We calculated the band gaps of 12 crystals that contain zinc with LDA. The calculations were run in SIESTA. The results are in the table. Before these calculations, the structures had been relaxed with a different method, r2SCAN. The mean atomic mass follows from the formula alone. It is not a result of the calculations. We cannot tell from these calculations whether every crystal here can be made. Some are only on paper.

```json
[
  {"crystal": "ZnSn2Pb3Te6", "structure": "P4mm", "band gap (eV)": 0.0, "mean atomic mass (u)": 140.83},
  {"crystal": "ZnCd2Hg3Te6", "structure": "P3m1", "band gap (eV)": 0.0, "mean atomic mass (u)": 138.13},
  {"crystal": "ZnCdTe2", "structure": "P3m1", "band gap (eV)": 0.6, "mean atomic mass (u)": 108.25},
  {"crystal": "ZnCu2GeTe4", "structure": "I-42m", "band gap (eV)": 0.0, "mean atomic mass (u)": 96.94},
  {"crystal": "ZrZn3", "structure": "I4/mmm", "band gap (eV)": 0.0, "mean atomic mass (u)": 71.84},
  {"crystal": "ZnCu2GeS4", "structure": "Ama2", "band gap (eV)": 0.0, "mean atomic mass (u)": 49.17},
  {"crystal": "MgZn2Cd3O6", "structure": "P31m", "band gap (eV)": 0.3, "mean atomic mass (u)": 49.02},
  {"crystal": "ZnRh2O4", "structure": "spinel", "band gap (eV)": 0.8, "mean atomic mass (u)": 47.89},
  {"crystal": "SrCa3Zn2N4", "structure": "Amm2", "band gap (eV)": 0.7, "mean atomic mass (u)": 39.46},
  {"crystal": "MgZn4O5", "structure": "C2/m", "band gap (eV)": 1.6, "mean atomic mass (u)": 36.58},
  {"crystal": "ZnAl4CdO8", "structure": "F-43m", "band gap (eV)": 3.3, "mean atomic mass (u)": 29.55},
  {"crystal": "Mg3Zn2O5", "structure": "C2/m", "band gap (eV)": 2.9, "mean atomic mass (u)": 28.37}
]
```

Crystals with a larger band gap mostly have a lower mean atomic mass. This is a trend, not a strict rule. ZnCdTe2 and ZnCu2GeS4 go against this trend. The band gap of ZnCdTe2 is larger (0.6 eV against 0.0 eV). But its mean atomic mass is higher (108.25 u against 49.17 u). The mean band gap is 1.8 eV for the 5 crystals that contain oxygen. It is 0.2 eV for the other crystals.